### Table of band gap and maximum atomic spin moment for crystals that contain bismuth

For 6 crystals that contain bismuth, we calculated the band gap and maximum atomic spin moment with PBE+U, using SIESTA 5.4.2, and gathered the results in the table. For the geometry, an earlier relaxation with PBEsol was used. The average atomic mass comes from the chemical formula rather than from the calculations.

```
crystal          band gap (eV)  mean atomic mass (u)  max. spin moment of an atom (μB)
Ta2FeBiO8 (Cm)             1.6                 62.89                              4.22
GaFeBi2O6 (R3)             2.0                 63.95                              4.14
ScFeBi2O6 (R3)             2.1                 61.48                              4.12
AlFeBi2O6 (R3)             1.8                 59.68                              4.12
LaScFeBiO6 (R3)            2.1                 54.47                              4.10
Mn2BiSbO6 (R3)             0.0                 53.66                              4.00
```

There is a clear tendency here for a larger maximum atomic spin moment to come with a higher mean atomic mass. Compare Ta2FeBiO8 with GaFeBi2O6. Ta2FeBiO8 has a larger maximum atomic spin moment, 4.22 μB against 4.14 μB, and still its mean atomic mass, at 62.89 u, is lower than that of GaFeBi2O6, at 63.95 u. No crystal in the table exceeds the maximum atomic spin moment of Ta2FeBiO8, at 4.22 μB, and none falls below that of Mn2BiSbO6, at 4.00 μB.